For 9 crystals of space group I-4, the table reports density, mean nearest-neighbour distance and elastic constant C13. All entries come from PBEsol calculations run in VASP 6.6.1.

```
crystal     density (g/cm³)  mean nearest-neighbour distance (Å)  C13 (GPa)
ZrHfSiGeO8            6.897                               1.7881     148.30
Ga2CuAuS4             5.634                               2.3060      71.69
Ga4InP5               4.328                               2.3735      58.43
Li2ZnSiS4             2.566                               2.2297      42.07
Ga4InSb4P             5.484                               2.5318      39.55
In2HgTe4              6.476                               2.8124      21.17
SiSnS4                3.100                               2.1791      20.21
TiSnS4                3.230                               2.2877      15.96
MgSO4                 1.922                               1.5527       8.67
```

At 148.30 GPa, the elastic constant C13 of ZrHfSiGeO8 is the highest listed. MgSO4 sits at the other end with 8.67 GPa. Density and elastic constant C13 tend to rise together here: where the density is higher, the elastic constant C13 is usually higher too. In2HgTe4 and Ga4InP5 run against this tendency: In2HgTe4 has the higher density of the two (6.476 g/cm³ against 4.328 g/cm³), yet its elastic constant C13 is lower (21.17 GPa against 58.43 GPa). The comparison of TiSnS4 with Li2ZnSiS4 runs against the tendency too: density is 3.230 g/cm³ for TiSnS4 and 2.566 g/cm³ for Li2ZnSiS4, so TiSnS4 has the higher density, but elastic constant C13 is 15.96 GPa for TiSnS4 and 42.07 GPa for Li2ZnSiS4, which makes it lower for TiSnS4.